Results for films that contain tin: surface energy and mean nearest-neighbour distance

The table lists the surface energy and mean nearest-neighbour distance of 9 films that contain tin, calculated with PBE in GPAW.

```
crystal         crystal structure    film  surface energy (J/m²)  mean nearest-neighbour distance (Å)
IrSn(11-20)             NiAs type   6.1 Å                  1.401                                 2.65
Ge4SnC(11-20)                P3m1   5.9 Å                  0.230                                 2.27
Si3Ge3SnC(010)                 Cm   5.7 Å                  0.775                                 2.21
AuSn4(001)                   Ccce  10.0 Å                  0.410                                 2.82
GeSnSe2(11-20)                R3m   6.2 Å                  0.296                                 2.58
Cd2SnTe3(100)              I4/mmm   4.4 Å                  0.139                                 2.86
ScAuSn(110)          half-Heusler   9.2 Å                  1.241                                 2.77
BaSnF6(11-20)                 R-3  11.4 Å                  0.165                                 2.09
BaSn(001)                    Cmcm  14.2 Å                  0.475                                 3.30
```

With 3.30 Å, BaSn(001) showed the largest mean nearest-neighbour distance of all entries. At the other end, the mean nearest-neighbour distance of BaSnF6(11-20) was 2.09 Å. The data gave no indication that the mean nearest-neighbour distance and the surface energy were related.